## Table of density and mean nearest-neighbour distance for crystals of three elements

The following 6 crystals of three elements are shown with density and mean nearest-neighbour distance. The calculations used PET-OMat-S+D3(BJ) and were run in UPET 0.3.1.

```
crystal    structure  density (g/cm³)  mean nearest-neighbour distance (Å)
GaCuI4          P2/m            5.879                                 2.71
LuAgSe2   P2_12_12_1            7.977                                 2.69
Al3InSb4        Amm2            4.646                                 2.68
Al2GaSb3        P3m1            4.661                                 2.66
LaYO3          P-6m2            4.459                                 2.34
AlB3As4         Imm2            3.744                                 2.01
```

Where the density is higher, the mean nearest-neighbour distance is mostly larger as well. An exception is LuAgSe2. It has a higher density than GaCuI4 (7.977 g/cm³ and 5.879 g/cm³), yet a smaller mean nearest-neighbour distance (2.69 Å and 2.71 Å).